### Substitution energy, distance to the site's neighbours and change in volume per atom for point defects in crystals that contain boron

I computed substitution energy, distance to the site's neighbours and change in volume per atom for 9 point defects in crystals that contain boron with PBEsol, using GPAW. The results are in the table.

```
crystal   crystal structure                                                             defect  substitution energy (eV)  mean distance to neighbours (Å)  change in volume (%)
BaB6                  Pm-3m                                         Sr-doped, cell of 28 atoms                     −0.07                             3.11                  −1.2
CeB6                  Pm-3m                                         La-doped, cell of 28 atoms                     −0.39                             3.02                   0.7
Al2BAs3                P3m1                                         Ge-doped, cell of 36 atoms                     −1.25                             2.62                   2.7
TaB2                 P6/mmm                                         Ti-doped, cell of 24 atoms                     −1.50                             2.40                  −0.9
GaB2As3                P3m1                                         Si-doped, cell of 24 atoms                      0.62                             2.37                   4.0
Al2B3As5                R3m                                          S-doped, cell of 30 atoms                      0.92                             2.35                   0.3
YCo2B2               I4/mmm                                         Mn-doped, cell of 25 atoms                      0.71                             1.99                   1.0
BN              zinc blende                                         Si-doped, cell of 54 atoms                     11.63                             1.82                   3.9
AlBN2                 P-4m2  Si-doped, −1% biaxial strain in the (001) plane, cell of 32 atoms                      1.71                             1.75                  −0.8
```

- A higher substitution energy tends to go with a smaller distance to the site's neighbours, though not in every case.
- One exception: Sr-doped BaB6 has a higher substitution energy than Ti-doped TaB2, −0.07 eV against −1.50 eV, but its distance to the site's neighbours is larger, 3.11 Å against 2.40 Å.
- The substitution energy is highest for Si-doped BN, with 11.63 eV, and lowest for Ti-doped TaB2, with −1.50 eV.

I treat the defects as neutral and take the pure elements as the source and sink of atoms.